Densities of states near the Fermi level of crystals of three elements

Given below are densities of states near the Fermi level of 7 crystals of three elements, as calculated with LDA using SIESTA. Relaxation of the structures was done earlier, with PBE, a different method. No calculation was needed for the mean atomic mass, which follows directly from the formula.

| crystal | DOS within 0.2 eV of the Fermi level (states/eV per atom) | mean atomic mass (u) |
|---|---|---|
| CoRuB (Fmmm) | 1.052 | 56.94 |
| Mn3FeNi4 (Cmmm) | 0.920 | 56.93 |
| Si5Sn2Pb (Cm) | 0.075 | 73.13 |
| TiNbO4 (Cmmm) | 0.590 | 34.13 |
| NiAuSn8 (C222) | 0.425 | 120.53 |
| NiIrRu2 (P3m1) | 1.049 | 113.26 |
| Mg4GaNi5 (P4/m) | 0.596 | 46.04 |

CoRuB has the highest density of states near the Fermi level in the table, at 1.052 states/eV per atom. Si5Sn2Pb has the lowest, at 0.075 states/eV per atom. Knowing the mean atomic mass of a crystal here says little about its density of states near the Fermi level.